### Calculated Poisson's ratio, longitudinal speed of sound and shear modulus for crystals that contain gold

For 10 crystals that contain gold, the Poisson's ratio, longitudinal speed of sound and shear modulus were calculated with PET-OMat-S using UPET, and the results are collected in the table below.

<table>
<tr><th>crystal</th><th>structure</th><th>Poisson's ratio</th><th>longitudinal speed of sound (km/s)</th><th>shear modulus (GPa)</th></tr>
<tr><td>Au4W</td><td>I4/m</td><td>0.4478</td><td>3.166</td><td>18</td></tr>
<tr><td>CuAuPdSn</td><td>Pmm2</td><td>0.4206</td><td>3.444</td><td>20</td></tr>
<tr><td>Zn2NiAuGe2</td><td>R3m</td><td>0.4060</td><td>3.688</td><td>18</td></tr>
<tr><td>In4AuSb5</td><td>R3m</td><td>0.3930</td><td>2.960</td><td>9</td></tr>
<tr><td>CoAu3Sn4</td><td>P2/m</td><td>0.3735</td><td>3.204</td><td>22</td></tr>
<tr><td>NiAuSb2</td><td>P-3m1</td><td>0.3554</td><td>3.646</td><td>30</td></tr>
<tr><td>AlNi6Au</td><td>P4/mmm</td><td>0.3296</td><td>5.252</td><td>70</td></tr>
<tr><td>CoAuSn8</td><td>C222</td><td>0.3206</td><td>3.091</td><td>21</td></tr>
<tr><td>In4CuAu</td><td>P4/mmm</td><td>0.3147</td><td>3.119</td><td>23</td></tr>
<tr><td>Zr10CuAuSn6</td><td>P-31m</td><td>0.2614</td><td>4.843</td><td>61</td></tr>
</table>

- As the Poisson's ratio becomes higher, the shear modulus mostly becomes lower, with some exceptions.
- The trend does not hold everywhere. Compare CuAuPdSn and In4AuSb5, with a Poisson's ratio of 0.4206 and 0.3930 respectively. Although CuAuPdSn has the higher Poisson's ratio, its shear modulus of 20 GPa is higher than the 9 GPa found for In4AuSb5.
- The same is true of NiAuSb2 and CoAuSn8. With a Poisson's ratio of 0.3554, NiAuSb2 sits above CoAuSn8 at 0.3206, yet the shear modulus of NiAuSb2 (30 GPa) is higher than that of CoAuSn8 (21 GPa).
- Of the crystals in the table, Au4W has the highest Poisson's ratio (0.4478) and Zr10CuAuSn6 the lowest Poisson's ratio (0.2614).

These results do not show whether each crystal can be made, and a number of them are purely hypothetical.